On the densities of states near the Fermi level of crystals that contain rhenium

For 9 crystals that contain rhenium, the densities of states near the Fermi level were computed with GPAW using LDA. The values are collected in the table below. The structures used here are those obtained from a preceding relaxation with rev-vdW-DF2. Unlike the other columns, the mean atomic mass requires no calculation, since it is fixed by the formula.

```
crystal    structure  mean atomic mass (u)  DOS within 0.2 eV of the Fermi level (states/eV per atom)
ReTe2       P6_3/mmc                 147.1                                                      0.918
ReSnTe3Se       P3m1                 127.8                                                      0.664
ZrReSe2S2      P-6m2                  83.2                                                      0.508
CuReSe2S2       P3m1                  78.6                                                      0.832
TiReTe4        P-6m2                 124.1                                                      0.739
PdReTe4        P-3m1                 133.8                                                      0.906
TiReSe2S2      P-6m2                  76.0                                                      0.584
ReSnS4         P-6m2                  72.2                                                      0.384
ReSnSe4        P-6m2                 103.5                                                      0.587
```

The table shows a general tendency for the density of states near the Fermi level to rise with the mean atomic mass, even if individual crystals depart from it. The tendency is not without exceptions. Thus ReSnTe3Se has a higher mean atomic mass than CuReSe2S2 (127.8 u against 78.6 u), yet its density of states near the Fermi level is lower: 0.664 states/eV per atom compared with 0.832 states/eV per atom. Within this set, ReTe2 shows the highest density of states near the Fermi level and ReSnS4 the lowest. These results do not settle whether every crystal in the list can be made, and some of them have been described only on paper.